Here you find 16 crystals that contain vanadium with their net spin moment per atom and degree of spin polarisation near the Fermi level, all calculated with LDA using VASP. All calculations start from structures relaxed with another method, PBE+D3(BJ).

```
crystal    structure  net moment per atom (μB)  degree of spin polarisation (%)
VInTe3          P3m1                      0.40                             93.0
VMoTe3S         P3m1                      0.11                             35.1
VPBr            P3m1                      0.34                             70.2
VCl3             R-3                      0.50                            100.0
HfVSe4          P2/m                      0.16                             50.2
VS2         P6_3/mmc                      0.10                             10.6
HfTaVSe6        P3m1                      0.10                             10.7
ZrVAs2Cl2         Pm                      0.11                             33.5
VPbSe3S         P3m1                      0.18                             50.0
VSnSe4         P-3m1                      0.18                             60.0
Ti2VSe2S4       P3m1                      0.08                              6.0
VPtTe4          C2/m                      0.22                             26.5
VSn2S6         P-3m1                      0.11                             81.6
ZrVSe2S2          Pm                      0.13                             43.7
VO2        CdI2 type                      0.33                             92.8
VSn2S6          C2/m                      0.09                             59.1
```

A larger net spin moment per atom tends to come with a higher degree of spin polarisation near the Fermi level here, although the pattern is not strict. Among the exceptions I count VPtTe4 and VSn2S6 (P-3m1). Here the crystal with the larger net spin moment per atom, VPtTe4 (0.22 μB against 0.11 μB), has the lower degree of spin polarisation near the Fermi level (26.5 % against 81.6 %). The highest degree of spin polarisation near the Fermi level in the table belongs to VCl3 (100.0 %), the lowest to Ti2VSe2S4 (6.0 %).